## Computed volumes per atom of crystals that contain germanium

The table lists 8 crystals that contain germanium with their volumes per atom. We calculated these values with MACE-MPA-0, using MACE 0.3.16. The calculations do not produce the mean atomic mass. We obtain it from the formula of each crystal.

\begin{tabular}{lrrr}
\hline
crystal & structure & mean atomic mass (u) & volume per atom (Å³) \\
\hline
Ge2BiSb3Te8 & C222 & 124.3 & 32.6 \\
Cu2GeSe3 & Cm & 72.8 & 22.4 \\
GePb4C3 & P-43m & 117.2 & 22.1 \\
CeTi2Ge2Sb & P4mm & 83.8 & 21.4 \\
CoNi2Ge6 & I4/mmm & 68.0 & 15.7 \\
SiGeSnO6 & P1 & 35.0 & 15.3 \\
NiPdGe & Pmn2\_1 & 79.2 & 13.8 \\
NaGaSiGeO6 & C2 & 28.9 & 11.5 \\
\hline
\end{tabular}

We observe a positive trend between the volume per atom and the mean atomic mass. Exceptions may occur. Compare Cu2GeSe3 with CeTi2Ge2Sb. The volume per atom is larger for Cu2GeSe3 (22.4 Å³ against 21.4 Å³). The mean atomic mass is lower for Cu2GeSe3 (72.8 u against 83.8 u).

CoNi2Ge6 and NiPdGe form one more exception. The larger volume per atom belongs to CoNi2Ge6 (15.7 Å³, compared with 13.8 Å³ for NiPdGe). The mean atomic mass of CoNi2Ge6, at 68.0 u, is lower than the 79.2 u found for NiPdGe. At 32.6 Å³, Ge2BiSb3Te8 shows the largest volume per atom of the set. NaGaSiGeO6 shows the smallest, with 11.5 Å³.